# Computed values of estimated Vickers hardness and Debye temperature for crystals that contain aluminium

We start with 9 crystals that contain aluminium. Their estimated Vickers hardness and Debye temperature were calculated with PBE in VASP, and the table shows the results.

| crystal | structure | estimated Vickers hardness (GPa) | elastic Debye temperature (K) |
|---|---|---|---|
| Al2AsP | P2_1/m | 5.9 | 428 |
| Al3SbP2 | Imm2 | 6.0 | 412 |
| Al3GaIn2P6 | Cm | 6.3 | 405 |
| Al4SbAs2P | P-42m | 5.7 | 375 |
| AlGaSbAs | Pm | 4.8 | 292 |
| Al2In2SbAs2P | Pmm2 | 4.6 | 288 |
| AlInSbP | Pm | 4.3 | 279 |
| AlGaIn2As4 | P-42m | 4.6 | 275 |
| AlInSbAs | Pmm2 | 4.0 | 253 |

The estimated Vickers hardness is highest for Al3GaIn2P6 (6.3 GPa) and lowest for AlInSbAs (4.0 GPa). As a rule, though not without exceptions, the crystals whose estimated Vickers hardness is higher also have a higher Debye temperature.

Not every pair follows this pattern. Compare Al3GaIn2P6 and Al2AsP: Al3GaIn2P6 has the higher estimated Vickers hardness, 6.3 GPa to 5.9 GPa, and still its Debye temperature, 405 K, is lower than the 428 K of Al2AsP. The mean estimated Vickers hardness is 5.5 GPa for the 6 crystals that contain phosphorus and 4.5 GPa for all other crystals in the table.